Gap between filled and empty levels, outward shift of the neighbours and maximum shift of a host atom across point defects in crystals that contain oxygen

We look at 13 point defects in crystals that contain oxygen. Their gap between filled and empty levels, outward shift of the neighbours and maximum shift of a host atom were calculated with r2SCAN+rVV10. The code was the unnamed code.

| crystal | crystal structure | defect | gap between filled and empty levels (eV) | mean outward shift of neighbours (Å) | max. shift of a host atom (Å) |
|---|---|---|---|---|---|
| Y2ScAlO6 | R3 | O vacancy (next to 1 Al, 1 Sc and 2 Y), cell of 39 atoms | 1.79 | 0.00 | 0.071 |
| ZrHfO4 | I4_1/a | Zr-on-Hf antisite, cell of 24 atoms | 4.79 | 0.01 | 0.013 |
| CrO3 | Ama2 | O vacancy (site 2 of 3), cell of 31 atoms | 0.66 | 1.15 | 1.148 |
| CdSiSnO5 | C2/c | Si-on-Sn antisite, cell of 48 atoms | 2.77 | -0.22 | 0.265 |
| Y2Mn2O7 | Fd-3m | Mn vacancy, cell of 43 atoms | 0.00 | 0.15 | 0.155 |
| Cd2SiGeO6 | R3 | Cd-on-Ge antisite, cell of 40 atoms | 0.69 | 0.21 | 0.280 |
| BaO2 | Pnma | O vacancy (site 1 of 2), cell of 23 atoms | 3.86 | -1.09 | 1.106 |
| NbVO5 | Cm | Nb-on-V antisite, cell of 28 atoms | 2.07 | 0.10 | 0.175 |
| ScInO3 | R32 | In vacancy, cell of 39 atoms | 0.42 | 0.19 | 0.253 |
| BaTi2PbO6 | Imm2 | Ti vacancy, cell of 29 atoms | 0.92 | 0.24 | 0.844 |
| Zr2HfTiO8 | I-42m | Ti-on-Zr antisite, cell of 48 atoms | 3.56 | -0.17 | 0.168 |
| Ba3SrMo4O16 | P1 | O vacancy (site 2 of 16), cell of 23 atoms | 1.57 | 0.05 | 0.269 |
| LaY3O6 | P3m1 | La-on-Y antisite (site 3 of 3), cell of 30 atoms | 4.52 | 0.07 | 0.107 |

Crystals with a larger outward shift of the neighbours mostly have a smaller gap between filled and empty levels. Compare the Zr-on-Hf antisite in ZrHfO4 with the Si-on-Sn antisite in CdSiSnO5. The Zr-on-Hf antisite in ZrHfO4 has the larger outward shift of the neighbours: 0.01 Å against -0.22 Å. Its gap between filled and empty levels is larger, though: 4.79 eV against 2.77 eV. Compare also the Ti vacancy in BaTi2PbO6 with the Mn vacancy in Y2Mn2O7. The outward shift of the neighbours is larger for the Ti vacancy in BaTi2PbO6 (0.24 Å) than for the Mn vacancy in Y2Mn2O7 (0.15 Å). The gap between filled and empty levels of the Ti vacancy in BaTi2PbO6 (0.92 eV) is nevertheless larger than that of the Mn vacancy in Y2Mn2O7 (0.00 eV). The largest outward shift of the neighbours in the table belongs to the O vacancy in CrO3. The smallest belongs to the O vacancy in BaO2. For the 3 crystals that contain barium, the mean outward shift of the neighbours comes to -0.27 Å. For all other crystals, it comes to 0.15 Å.